Listed in the table are the volume per atom, formation energy, net spin moment per atom and band gap on the k-point mesh of 8 crystals of space group Cm, computed with PBE+U using the VASP code. Zero stands for any gap under 0.1 eV.

| crystal | volume per atom (Å³) | formation energy (eV/atom) | net moment per atom (μB) | gap on the k-point mesh (eV) |
|---|---|---|---|---|
| Sr3CaCo2O6 | 14.59 | -2.48 | 0.000 | 1.89 |
| RbVGe3O8 | 11.60 | -2.20 | 0.000 | 1.47 |
| Co5RuO8 | 10.91 | -1.35 | 0.058 | 0.00 |
| Ba3V2AlO9 | 12.79 | -2.98 | 0.067 | 1.30 |
| Ni5ReO8 | 11.09 | -1.36 | 0.071 | 0.00 |
| ZnCo7O8 | 12.19 | -1.36 | 0.188 | 0.99 |
| Ta2FePb3O9 | 14.08 | -2.40 | 0.267 | 2.33 |
| Li4Cr5Sn3O16 | 11.03 | -2.23 | 0.500 | 0.25 |

Crystals with a higher formation energy tend to have a smaller volume per atom, although the trend is not strict. ZnCo7O8 and Li4Cr5Sn3O16 are an example that does not fit. Although the formation energy of ZnCo7O8 is higher (-1.36 eV/atom, versus -2.23 eV/atom for Li4Cr5Sn3O16), its volume per atom is larger (12.19 Å³, versus 11.03 Å³). The formation energy ranges from -2.98 eV/atom for Ba3V2AlO9 up to -1.35 eV/atom for Co5RuO8.